## Crystals of two elements: volume per atom, c-axis thermal expansion coefficient at 300 K and bulk modulus

The volume per atom, c-axis thermal expansion coefficient at 300 K and bulk modulus given here for 8 crystals of two elements were calculated, with PBEsol as the method and VASP as the code.

```
crystal,structure,volume per atom (Å³),c-axis thermal expansion coefficient at 300 K (×10⁻⁶/K),bulk modulus (GPa)
PtS,P4_2/mmc,18.3,5.6,149.09
Al3Ni,P-6m2,14.2,10.2,105.34
WC,WC type,10.3,3.1,409.82
Al2Cu,CdI2 type,14.4,10.4,104.82
Al3Ag,P4/mmm,16.3,17.3,92.93
CrSi2,P6_222,11.6,6.3,211.22
ZnS,wurtzite,19.2,5.8,78.63
NiIr3,P-6m2,13.3,9.6,343.23
```

As a rule, the volume per atom tends to be smaller where the bulk modulus is higher. Against the tendency, the volume per atom of PtS is larger than that of Al2Cu (18.3 Å³ against 14.4 Å³), even though PtS has the higher bulk modulus (149.09 GPa against 104.82 GPa).

Splitting the table helps here: 3 crystals contain aluminium, with a mean bulk modulus of 101.03 GPa, while the other crystals average 238.40 GPa. The highest bulk modulus belongs to WC, at 409.82 GPa. The lowest belongs to ZnS, at 78.63 GPa.